## Calculated density, maximum atomic spin moment and volume per atom for crystals that contain manganese

The following table gives the density, maximum atomic spin moment and volume per atom for 9 crystals that contain manganese. These values come from PBEsol calculations carried out in Quantum ESPRESSO.

| crystal | structure | density (g/cm³) | max. spin moment of an atom (μB) | volume per atom (Å³) |
|---|---|---|---|---|
| LiMnPO4 | I-4 | 2.991 | 3.957 | 12.4 |
| Na2MnO3 | C2/m | 3.993 | 2.491 | 10.3 |
| Cs2MnF6 | Fm-3m | 4.121 | 2.375 | 19.5 |
| MgMnTeSe | Pmm2 | 4.185 | 4.167 | 28.4 |
| Na2NbMn3O8 | R-3m | 4.364 | 3.215 | 11.7 |
| Ba2Mn2Se2OF2 | I4/mmm | 5.719 | 3.837 | 19.2 |
| Mn3Zn4Cr | P4/mmm | 7.704 | 2.876 | 12.9 |
| MnCo4Ni3 | P-4m2 | 9.121 | 2.975 | 10.6 |
| MnFe2Ni2Pt3 | Pmmm | 14.026 | 3.259 | 12.9 |

No systematic trend connects the density with the volume per atom in the table. Dividing the mean atomic mass by the volume per atom yields the density. Masses in u and volumes in Å³ give g/cm³ after multiplication by 1.6605. Of the crystals in the table, MnFe2Ni2Pt3 has the highest density (14.026 g/cm³) and LiMnPO4 the lowest density (2.991 g/cm³). Cs2MnF6 and MgMnTeSe are close in density (4.121 g/cm³ versus 4.185 g/cm³) but differ clearly in volume per atom (19.5 Å³ versus 28.4 Å³). The mean density is 4.267 g/cm³ among the 4 crystals that contain oxygen and 7.831 g/cm³ among the rest.